This covers 13 crystals that contain lithium. For each one the table gives volume per atom, maximum zone-centre phonon frequency without LO shift and density, calculated with CHGNet 0.3.0 in the chgnet package.

| crystal | volume per atom (Å³) | max. phonon at Γ, no LO shift (cm⁻¹) | density (g/cm³) |
|---|---|---|---|
| LiMg7 (P-6m2) | 22.52 | 210 | 1.63 |
| LiI (wurtzite) | 33.81 | 254 | 3.29 |
| Li2TaSbO6 (R-3) | 10.88 | 840 | 6.29 |
| Li2SnO2 (P-3m1) | 11.53 | 517 | 4.74 |
| LiAl3 (Cu3Au type) | 16.32 | 325 | 2.24 |
| Li2TiMoO6 (P4/mmm) | 11.67 | 760 | 3.61 |
| Li2TiWO6 (Pmm2) | 12.11 | 815 | 4.68 |
| LiCl (wurtzite) | 21.57 | 290 | 1.63 |
| Li2HfWO6 (C2) | 12.76 | 743 | 6.15 |
| Li2NbVO6 (R3) | 10.46 | 806 | 4.03 |
| Li2NbBiO6 (R-3) | 11.83 | 741 | 5.78 |
| LiGaSeS (I2_12_12_1) | 22.32 | 285 | 3.49 |
| LiZnP (half-Heusler) | 15.70 | 197 | 3.64 |

Crystals with a larger volume per atom mostly have a lower maximum zone-centre phonon frequency without LO shift. It's a tendency, not a rule. The trend breaks for Li2TiWO6 and Li2SnO2. Their volumes per atom are 12.11 Å³ and 11.53 Å³, their maximum zone-centre phonon frequencies without LO shift 815 cm⁻¹ and 517 cm⁻¹. So Li2TiWO6 has the larger volume per atom but a higher maximum zone-centre phonon frequency without LO shift.

Calculations like these cannot show that every crystal here can be made. Some of them are only known on paper.